## Table of substitution energy and maximum atomic spin moment for gallium-doped crystals

Here 18 gallium-doped crystals are compared by their substitution energy and maximum atomic spin moment, each value calculated with PBE as implemented in the unnamed code.

| crystal | crystal structure | defect | substitution energy (eV) | max. spin moment of an atom (μB) |
|---|---|---|---|---|
| TiNiO3 | R-3 | Ga-doped, cell of 40 atoms | -1.788 | 1.5 |
| GeFe2O4 | spinel | Ga-doped, cell of 28 atoms | -1.088 | 3.5 |
| FeNi3 | I4/mmm | Ga-doped, cell of 32 atoms | -0.612 | 2.8 |
| Fe3CoNi2 | Pmmm | Ga-doped, cell of 36 atoms | -0.372 | 2.6 |
| CeCu2Ge2 | I4/mmm | Ga-doped, cell of 25 atoms | 0.121 | 0.6 |
| CrNiAs | P-62m | Ga-doped, cell of 27 atoms | 0.438 | 2.9 |
| MnS | I-4m2 | Ga-doped, cell of 32 atoms | 0.733 | 3.8 |
| LaMn2Si2 | I4/mmm | Ga-doped, cell of 25 atoms | 0.912 | 2.0 |
| CdBr2 | – | Ga-doped, sheet, cell of 36 atoms | 1.129 | 0.3 |
| MgZnSn4O10 | Amm2 | Ga-doped, cell of 48 atoms | 1.344 | 0.1 |
| ZrHfGe2O8 | I-4 | Ga-doped, cell of 24 atoms | 1.462 | 0.1 |
| SiS2 | – | Ga-doped, sheet, cell of 24 atoms | 1.509 | 0.1 |
| Mg2SnO4 | Imma | Ga-doped, cell of 28 atoms | 1.605 | 0.2 |
| Y2Ge2O7 | Fd-3m | Ga-doped, cell of 44 atoms | 1.608 | 0.1 |
| Mg2SiGeO6 | R3 | Ga-doped, cell of 40 atoms | 4.756 | 0.1 |
| YScSi2O7 | C2 | Ga-doped, cell of 33 atoms | 5.518 | 0.3 |
| SiO2 | P1 | Ga-doped, cell of 24 atoms | 5.562 | 0.2 |
| Si2GeO6 | C2 | Ga-doped, cell of 36 atoms | 5.564 | 0.1 |

If only the 3 crystals that contain iron are taken, the mean maximum atomic spin moment is 3.0 μB. Without them it is 0.8 μB. Next, set substitution energy against maximum atomic spin moment. On the whole, the crystals with a higher substitution energy are those with a smaller maximum atomic spin moment. Against the tendency, Ga-doped MnS combines a higher substitution energy than Ga-doped TiNiO3 (0.733 eV against -1.788 eV) with a maximum atomic spin moment that is larger (3.8 μB against 1.5 μB). The defects are neutral, and their energies are for atoms exchanged with the pure elements.